Calculated values of degree of spin polarisation near the Fermi level and maximum atomic spin moment for crystals of space group R3

For 14 crystals of space group R3, the degree of spin polarisation near the Fermi level and maximum atomic spin moment were calculated with PBE, using GPAW, and are given in the following table.

| crystal | degree of spin polarisation (%) | max. spin moment of an atom (μB) |
|---|---|---|
| Mn2FeSnO6 | 67.97 | 4.29 |
| Mn3CrO6 | 99.56 | 3.86 |
| TiCr3O6 | 98.76 | 2.64 |
| V3AlO6 | 99.83 | 1.82 |
| Ti3FeSi4 | 2.97 | 0.96 |
| LaTi2SbO6 | 87.49 | 0.79 |
| La2RuBiO6 | 98.76 | 0.77 |
| ScRuBi2O6 | 97.77 | 0.75 |
| Cu2GeSnO6 | 99.92 | 0.65 |
| Mn3CoSi4 | 23.41 | 0.65 |
| CdCuGe2O6 | 99.88 | 0.61 |
| LaTiRu2O6 | 72.41 | 0.49 |
| Ti2AlRuO6 | 93.66 | 0.42 |
| Co3RuSi4 | 50.68 | 0.30 |

The degree of spin polarisation near the Fermi level ranges from 2.97 % for Ti3FeSi4 to 99.92 % for Cu2GeSnO6. Within this table, the maximum atomic spin moment and the degree of spin polarisation near the Fermi level show no clear relation. The mean degree of spin polarisation near the Fermi level is 92.36 % over the 11 crystals that contain oxygen and 25.69 % over the remaining ones.